The table lists the minimum direct gaps of 8 crystals of space group P6_3/mmc, calculated with r2SCAN in GPAW. We take the crystal structures from an earlier relaxation with rev-vdW-DF2. The formula alone fixes the mean atomic mass, so it is not a calculated result.

```
crystal,mean atomic mass (u),minimum direct gap (eV)
GaTe,99,0.951
MoSe2,85,1.504
AlP,29,1.313
AlN,20,3.137
H,1,9.305
GaN,42,2.151
SnTe,123,0.500
WS2,83,1.929
```

- SnTe shows the smallest minimum direct gap, 0.500 eV, and H the largest, 9.305 eV.
- Crystals with a larger minimum direct gap mostly have a lower mean atomic mass.
- Compare WS2 with AlP: WS2 has the larger minimum direct gap (1.929 eV versus 1.313 eV) but the higher mean atomic mass (83 u versus 29 u).